Volume per atom and density for a set of crystals of space group C2/m that contain oxygen

For 9 crystals of space group C2/m that contain oxygen, we collect here the volume per atom and density as obtained from PET-OMat-S calculations carried out in UPET 0.3.1. The mean atomic mass is not a result of the calculations but follows directly from the chemical formula.

```
crystal,volume per atom (Å³),mean atomic mass (u),density (g/cm³)
TaNO,13.73,70,8.5
MoPb2O5,18.44,74,6.6
Sr2TaAlO6,12.15,48,6.6
HfNbV2O8,11.58,42,6.0
Li2IrO3,13.23,42,5.3
ZrV3O8,10.98,31,4.7
NbAlO4,12.22,31,4.2
Na2MnO3,10.89,25,3.8
Mn2P2O7,11.92,26,3.6
```

Of all entries, MoPb2O5 shows the largest volume per atom and Na2MnO3 the smallest. On the whole, the mean atomic mass is higher where the volume per atom is larger, although the trend is not strict. An example of an exception is provided by NbAlO4 and HfNbV2O8. The volume per atom is larger for NbAlO4 (12.22 Å³) than for HfNbV2O8 (11.58 Å³), but the mean atomic mass is lower for NbAlO4, at 31 u against 42 u. Although the volume per atom of Sr2TaAlO6 (12.15 Å³) is close to that of Mn2P2O7 (11.92 Å³), the mean atomic mass is quite different: 48 u for Sr2TaAlO6 against 26 u for Mn2P2O7.